### Calculated volume per atom and density of crystals that contain indium

This table gives the volume per atom and density for 15 crystals that contain indium. The values come from calculations with GFN1-xTB, done in tblite. The column with the mean atomic mass is not a computed result. It is derived from the formula.

```
crystal,structure,volume per atom (Å³),density (g/cm³),mean atomic mass (u)
Al2GaInP4,Cm,22.7,3.31,45.30
AlGaInAsP2,Cm,23.2,4.15,58.07
InB7As3P5,Cm,13.8,4.28,35.63
Ga4InAs5,I-4,24.2,5.27,76.83
Al10GaInAs12,Amm2,22.1,4.23,56.39
Al3Ga6In2SbP12,C2,22.8,3.70,50.93
In5SbAs3P,R3m,28.9,5.46,95.16
AlIn3P4,R3m,25.1,4.09,61.92
Al3In2As3P2,R3m,23.3,4.25,59.73
AlGa2InAsP3,Imm2,23.0,4.05,56.14
Ga2InP3,Imm2,23.4,4.11,57.86
GaInP2,Pmmn,19.0,5.38,61.62
Ga2In2AsP3,R3m,24.4,4.56,67.12
AlGa2In2As4P,Cm,23.7,5.09,72.67
Al2Ga3InP6,P1,22.5,3.46,46.98
```

The volume per atom is largest for In5SbAs3P, with 28.9 Å³. It is smallest for InB7As3P5, with 13.8 Å³. The mean atomic mass and the volume per atom tend to rise together. Where the mean atomic mass is higher, the volume per atom is mostly larger too.

GaInP2 does not fit the pattern when set beside AlGa2InAsP3. Its mean atomic mass is higher (61.62 u against 56.14 u). Its volume per atom is smaller (19.0 Å³ against 23.0 Å³). AlIn3P4 and GaInP2 are close in mean atomic mass (61.92 u, 61.62 u). They differ clearly in volume per atom (25.1 Å³, 19.0 Å³).